**Exercise: distance to the site's neighbours and maximum gap near the Fermi level for a set of point defects in crystals that contain germanium**

In the table, 17 point defects in crystals that contain germanium appear with their distance to the site's neighbours and maximum gap near the Fermi level. Each value was calculated with r2SCAN+rVV10 in the unnamed plane-wave code.

<table>
<tr><th>crystal</th><th>crystal structure</th><th>defect</th><th>mean distance to neighbours (Å)</th><th>max. gap near the Fermi level (eV)</th></tr>
<tr><td>GeSnBi4Te8</td><td>C2/m</td><td>Sb-doped, cell of 28 atoms</td><td>3.0103</td><td>0.5</td></tr>
<tr><td>GeSb2Te4</td><td>R3m</td><td>Se-doped, cell of 28 atoms</td><td>2.7951</td><td>0.2</td></tr>
<tr><td>Si2Ge</td><td>P3m1</td><td>P-doped, cell of 54 atoms</td><td>2.3576</td><td>0.6</td></tr>
<tr><td>GeAs2Te4</td><td>R-3m</td><td>25% Bi</td><td>3.1261</td><td>0.3</td></tr>
<tr><td>PdGeS3</td><td>C2/m</td><td>Ga-doped, cell of 30 atoms</td><td>2.2714</td><td>1.2</td></tr>
<tr><td>Ge2As2Te5</td><td>P-3m1</td><td>Sn-doped, cell of 36 atoms</td><td>3.0392</td><td>0.3</td></tr>
<tr><td>Ge4SnTe4S</td><td>R3m</td><td>25% Br</td><td>2.9889</td><td>0.4</td></tr>
<tr><td>GeO2</td><td>rutile</td><td>Co-doped, cell of 24 atoms</td><td>1.8679</td><td>0.5</td></tr>
<tr><td>Ge3N4</td><td>P6_3/m</td><td>Se-doped, cell of 42 atoms</td><td>1.9837</td><td>1.6</td></tr>
<tr><td>GeBi2Te4</td><td>R-3m</td><td>Si-doped, cell of 28 atoms</td><td>2.9930</td><td>0.5</td></tr>
<tr><td>ZnCu2GeS4</td><td>I-42m</td><td>Ga-doped, cell of 40 atoms</td><td>2.2788</td><td>0.9</td></tr>
<tr><td>CdGeP2</td><td>I-42d</td><td>Zn-doped, cell of 32 atoms</td><td>2.3434</td><td>1.3</td></tr>
<tr><td>Ga4GeO8</td><td>C2/m</td><td>P-doped, cell of 39 atoms</td><td>2.2852</td><td>1.2</td></tr>
<tr><td>CuIrGeS4</td><td>Imma</td><td>Si-doped, cell of 28 atoms</td><td>2.3329</td><td>0.8</td></tr>
<tr><td>Ge4SnTe4Se</td><td>R3m</td><td>P-doped, cell of 30 atoms</td><td>2.4803</td><td>0.5</td></tr>
<tr><td>ZnAg2GeTe4</td><td>I-4</td><td>Ga-doped, cell of 32 atoms</td><td>2.6183</td><td>0.4</td></tr>
<tr><td>Si2Ge3Sn</td><td>Cm</td><td>P-doped, cell of 36 atoms</td><td>2.3760</td><td>0.3</td></tr>
</table>

As a rule, though not without exceptions, the crystals with the larger maximum gap near the Fermi level were those with the smaller distance to the site's neighbours. This did not hold for Zn-doped CdGeP2 and Co-doped GeO2. Although the maximum gap near the Fermi level was larger for Zn-doped CdGeP2 (1.3 eV) than for Co-doped GeO2 (0.5 eV), the distance to the site's neighbours of Zn-doped CdGeP2 (2.3434 Å) was larger than that of Co-doped GeO2 (1.8679 Å).

Reading down the column, we found the largest distance to the site's neighbours for GeAs2Te4 with 25% Bi (3.1261 Å) and the smallest distance to the site's neighbours for Co-doped GeO2 (1.8679 Å). Averaged over the 8 crystals that contain tellurium, the distance to the site's neighbours was 2.8814 Å. The remaining crystals averaged 2.2330 Å.